# Band gaps in crystals of four elements

The band gaps shown here were calculated for 14 crystals of four elements with VASP 6.6.1 at the PBEsol+U level. The geometries come from a prior relaxation with PBE. The mean atomic masses were not computed but derived from the formulas.

```
crystal,structure,band gap (eV),mean atomic mass (u)
SrCaFe2O6,P4/mmm,0.00,33.54
Mg2HfTiO6,P4/mmm,0.53,37.10
HfTi2SnO8,I-4,2.52,43.41
Ti4AlInO2,P-6m2,0.00,45.66
ZrHf2TiO8,P-4m2,2.81,52.01
BaTi2PbO6,Amm2,2.75,53.63
BaTi2PbO6,P4mm,2.14,53.63
LaTi2BiO6,R32,0.00,53.96
BaSrRuO4,I4mm,0.00,55.72
ZrTi2Pb3O9,P4mm,2.28,63.50
TiSnPb2O6,Pmm2,1.85,67.70
Ti2GaCuSe6,P4/mmm,0.00,70.28
CsLiAuCl3,Ama2,2.50,73.86
KBaAl2Au2,Cm,0.00,104.06
```

The table shows no clear relation between band gap and mean atomic mass.